Zirconium-doped crystals that contain oxygen compared by maximum atomic spin moment and gap between filled and empty levels

These 9 zirconium-doped crystals that contain oxygen are listed with their maximum atomic spin moment and gap between filled and empty levels, which we calculated with PBE in CP2K 2026.2.

```
crystal   crystal structure                      defect  max. spin moment of an atom (μB)  gap between filled and empty levels (eV)
Al2O3                  C2/m  Zr-doped, cell of 30 atoms                              0.92                                      0.44
LaY2ScO6                 R3  Zr-doped, cell of 30 atoms                              0.59                                      0.39
LuYAl2O6               Imm2  Zr-doped, cell of 40 atoms                              0.92                                      0.35
LaYTa2O8                 C2  Zr-doped, cell of 48 atoms                              0.67                                      0.04
K2TaNbO6               Pmm2  Zr-doped, cell of 40 atoms                              0.08                                      0.00
LuTaO4                 P2/c  Zr-doped, cell of 24 atoms                              0.17                                      0.00
LaTaO4               P2_1/c  Zr-doped, cell of 24 atoms                              0.11                                      0.00
YTaO4                  P2/c  Zr-doped, cell of 24 atoms                              0.24                                      0.00
ScAl3O6                  R3  Zr-doped, cell of 40 atoms                              0.74                                      0.00
```

Crystals with a larger gap between filled and empty levels tend to have a larger maximum atomic spin moment as well, though not in every case. The trend fails for Zr-doped LaY2ScO6 and Zr-doped ScAl3O6. Zr-doped LaY2ScO6 leads in gap between filled and empty levels, 0.39 eV to 0.00 eV, and yet its maximum atomic spin moment of 0.59 μB is smaller than the 0.74 μB of Zr-doped ScAl3O6. The 3 crystals that contain aluminium have a mean maximum atomic spin moment of 0.86 μB. For the others it is 0.31 μB.